Computed maximum gap near the Fermi level and distance to the site's neighbours for point defects in crystals that contain zirconium

Below are 9 point defects in crystals that contain zirconium with their maximum gap near the Fermi level and distance to the site's neighbours. All values were calculated with HSE06 in the unnamed code.

| crystal | crystal structure | defect | max. gap near the Fermi level (eV) | mean distance to neighbours (Å) |
|---|---|---|---|---|
| Zr2Te3Se | – | Sb-doped, sheet, cell of 36 atoms | 0.40 | 2.997 |
| ScZrAgSe4 | Imma | Lu-doped, cell of 28 atoms | 0.99 | 2.806 |
| LiZrAlPd | F-43m | Na-doped, cell of 32 atoms | 1.06 | 2.802 |
| BaZrO3 | cubic perovskite | 16.7% P | 1.41 | 2.612 |
| SrZrO3 | Pnma | 8.33% P | 1.32 | 2.565 |
| Ba2ZrO4 | I4/mmm | S-doped, cell of 35 atoms | 4.20 | 2.478 |
| ScZrAgS4 | Imma | O-doped, cell of 28 atoms | 1.48 | 2.346 |
| ZrSiO4 | I4_1/amd | Lu-doped, cell of 48 atoms | 6.37 | 2.286 |
| ZrO2 | P2_1/c | 12.5% Lu | 5.15 | 2.251 |

Of all the crystals here, Sb-doped Zr2Te3Se has the largest distance to the site's neighbours (2.997 Å) and ZrO2 with 12.5% Lu the smallest (2.251 Å). Broadly, the larger the distance to the site's neighbours, the smaller the maximum gap near the Fermi level, though the rule is not strict. Take BaZrO3 with 16.7% P and SrZrO3 with 8.33% P, which do not fit: the distance to the site's neighbours of BaZrO3 with 16.7% P is larger (2.612 Å, against 2.565 Å for SrZrO3 with 8.33% P), whilst its maximum gap near the Fermi level is larger (1.41 eV, against 1.32 eV). If you take the 5 crystals that contain oxygen, their mean distance to the site's neighbours comes to 2.438 Å, against 2.738 Å for the remainder.